Table of density of states near the Fermi level, maximum atomic spin moment and degree of spin polarisation near the Fermi level for crystals that contain vanadium

Using VASP with PW91, the density of states near the Fermi level, maximum atomic spin moment and degree of spin polarisation near the Fermi level were calculated for 11 crystals that contain vanadium. The table shows the results. Structures were not relaxed with the method used here but earlier, with PBE. The mean atomic mass is not a result of the calculations. It follows directly from the formula.

\begin{tabular}{lrrrrr}
\hline
crystal & structure & DOS within 0.2 eV of the Fermi level (states/eV per atom) & mean atomic mass (u) & max. spin moment of an atom (μB) & degree of spin polarisation (\%) \\
\hline
VAg3 & Cu3Au type & 0.7 & 94 & 2.6 & 33.03 \\
Ca3VAs2C & P-6m2 & 0.6 & 48 & 1.9 & 22.05 \\
Hf3V2N5 & Immm & 0.5 & 71 & 1.3 & 30.56 \\
V3Mn3Ga2N2 & P-4m2 & 0.9 & 49 & 1.9 & 0.78 \\
V2Si3C5 & P3m1 & 0.4 & 25 & 0.1 & 8.02 \\
TiV3SnC3 & P3m1 & 0.9 & 44 & 1.4 & 13.91 \\
BaVS3 & P6\_3/mmc & 0.7 & 57 & 0.8 & 81.46 \\
VPbS3 & P6\_3/mmc & 0.7 & 71 & 0.5 & 71.63 \\
VMnP2 & P-3m1 & 0.8 & 42 & 1.7 & 0.77 \\
V3Ga2Fe3N2 & P-4m2 & 0.8 & 49 & 1.5 & 26.57 \\
Ba2VAlSe6 & P4/mmm & 0.7 & 83 & 0.9 & 47.60 \\
\hline
\end{tabular}

The degree of spin polarisation near the Fermi level ranges from 0.77 % for VMnP2 to 81.46 % for BaVS3. A higher mean atomic mass mostly goes with a higher degree of spin polarisation near the Fermi level in this table.

Against this tendency, VAg3 has a higher mean atomic mass than BaVS3 (94 u against 57 u) and still a lower degree of spin polarisation near the Fermi level (33.03 % against 81.46 %). Another case to look at is V3Mn3Ga2N2 compared with TiV3SnC3. Although V3Mn3Ga2N2 has the higher mean atomic mass of the two, at 49 u against 44 u, its degree of spin polarisation near the Fermi level is lower: 0.78 % for V3Mn3Ga2N2, 13.91 % for TiV3SnC3.